For 10 gallium-doped crystals, the substitution energy, change in volume per atom and distance to the site's neighbours come from calculations with r2SCAN in the unnamed code. The table collects them.

| crystal | crystal structure | defect | substitution energy (eV) | change in volume (%) | mean distance to neighbours (Å) |
|---|---|---|---|---|---|
| YB6 | Pm-3m | Ga-doped, cell of 28 atoms | 3.4 | 6.33 | 2.003 |
| ZrB2 | P6/mmm | Ga-doped, cell of 24 atoms | 2.7 | 4.38 | 2.011 |
| ZrSiC2 | R3m | Ga-doped, cell of 28 atoms | 1.5 | 1.23 | 2.152 |
| Si2GeSnC2 | I-4m2 | Ga-doped, cell of 30 atoms | 0.4 | -0.26 | 2.302 |
| SiGe | P2_1 | Ga-doped, cell of 32 atoms | 0.3 | 0.44 | 2.416 |
| Ge3Sn | Fmm2 | Ga-doped, cell of 32 atoms | -0.1 | -1.54 | 2.480 |
| CuAgHgGeTe4 | I-4 | Ga-doped, cell of 32 atoms | -0.8 | -0.33 | 2.636 |
| ZnCu2GeTe4 | I-4 | Ga-doped, cell of 32 atoms | 0.6 | 1.07 | 2.661 |
| Hf2Ge | I4/mcm | Ga-doped, cell of 24 atoms | 0.6 | 0.27 | 2.787 |
| In2CoAu2 | P3m1 | Ga-doped, cell of 30 atoms | 0.1 | 1.08 | 2.846 |

The highest substitution energy belongs to Ga-doped YB6, at 3.4 eV. The lowest belongs to Ga-doped CuAgHgGeTe4, at -0.8 eV. In general, a higher substitution energy goes with a larger change in volume per atom.

Ga-doped Hf2Ge and Ga-doped In2CoAu2 break the tendency. With 0.6 eV, Ga-doped Hf2Ge has a higher substitution energy than Ga-doped In2CoAu2, which has 0.1 eV. Yet the change in volume per atom of Ga-doped Hf2Ge, 0.27 %, is smaller than that of Ga-doped In2CoAu2, 1.08 %. The mean substitution energy is 0.2 eV for the 6 crystals that contain germanium, and 1.9 eV for the others.

We consider neutral defects only. Their energies assume that atoms are exchanged with the pure elements.